### Table of mean nearest-neighbour distance, lattice parameter b and lattice parameter c for crystals of space group C222

For 6 crystals of space group C222, the mean nearest-neighbour distance, lattice parameter b and lattice parameter c were calculated with SCAN+rVV10 using VASP and are given below.

```
crystal   mean nearest-neighbour distance (Å)  b (Å)   c (Å)
TiTa3Si8                                2.527   8.59  4.7573
Ti3TaSi8                                2.524   8.51  4.7881
Ti3SnO8                                 1.939   9.91  5.3934
TiSn3O8                                 1.998  10.18  5.5458
Ti2WSi6                                 2.527   8.11  6.4654
Ti2TaSi6                                2.550   8.17  6.5383
```

The lattice parameter b ranges from 8.11 Å for Ti2WSi6 to 10.18 Å for TiSn3O8. Crystals with a larger lattice parameter b mostly have a smaller mean nearest-neighbour distance.

The tendency fails for TiTa3Si8 and Ti3TaSi8. Although TiTa3Si8 has the larger lattice parameter b, 8.59 Å against 8.51 Å, its mean nearest-neighbour distance of 2.527 Å is larger than the 2.524 Å of Ti3TaSi8. The 3 crystals that contain tantalum have a mean lattice parameter b of 8.42 Å. For the others, the mean is 9.40 Å.